The following table collects the calculated maximum shift of a host atom, outward shift of the neighbours and defect formation energy of 9 point defects in crystals that contain antimony. The calculations were carried out in UPET 0.3.1 at the PET-OMat-S+D3(BJ) level.

```
crystal      crystal structure                                                                               defect  max. shift of a host atom (Å)  mean outward shift of neighbours (Å)  defect formation energy (eV)
Sb4AsTe4Br                   –                                    Te vacancy (site 2 of 4), sheet, cell of 19 atoms                           1.14                                 −0.25                           1.3
AlInSbP                    R3m                                                         In vacancy, cell of 27 atoms                           0.49                                 −0.32                           3.6
AlInSbAs                  Pmm2                                                  Sb-on-Al antisite, cell of 32 atoms                           0.40                                  0.24                           1.5
BiSb3Te4Se2                 Cm                          Bi-on-Se antisite (next to 1 Bi and 5 Sb), cell of 30 atoms                           0.20                                  0.08                           1.5
Sb2Se3                    Pnma                                           Se vacancy (2-fold site), cell of 39 atoms                           0.18                                 −0.16                           1.2
Sb6Te8Se                    Cm                                           Sb vacancy (site 4 of 6), cell of 29 atoms                           0.17                                 −0.06                           1.3
Al2In4SbAs5                 Cm                                   In-on-Al antisite (next to 4 As), cell of 36 atoms                           0.16                                  0.15                           0.4
Sb2S3                     R-3m  S vacancy (3-fold site), −0.5% biaxial strain in the (0001) plane, cell of 34 atoms                           0.13                                 −0.12                           1.0
Sb2TeSe2                   R3m                                    Sb-on-Se antisite (3-fold site), cell of 35 atoms                           0.08                                 −0.03                           0.7
```

With respect to the maximum shift of a host atom, the extremes are the Te vacancy in Sb4AsTe4Br at 1.14 Å and the Sb-on-Se antisite in Sb2TeSe2 at 0.08 Å. Crystals with a higher defect formation energy tend to have a larger maximum shift of a host atom as well. A counterexample is provided by the Sb-on-Al antisite in AlInSbAs and the Te vacancy in Sb4AsTe4Br. The defect formation energy is 1.5 eV for the Sb-on-Al antisite in AlInSbAs and 1.3 eV for the Te vacancy in Sb4AsTe4Br, so that of the Sb-on-Al antisite in AlInSbAs is higher. The maximum shift of a host atom is 0.40 Å for the Sb-on-Al antisite in AlInSbAs and 1.14 Å for the Te vacancy in Sb4AsTe4Br, so that of the Sb-on-Al antisite in AlInSbAs is smaller. Averaged over the 3 crystals that contain arsenic, the maximum shift of a host atom is 0.57 Å, compared with 0.21 Å for the others. All defects considered are neutral. Their energies are given for exchange of atoms with the pure elements.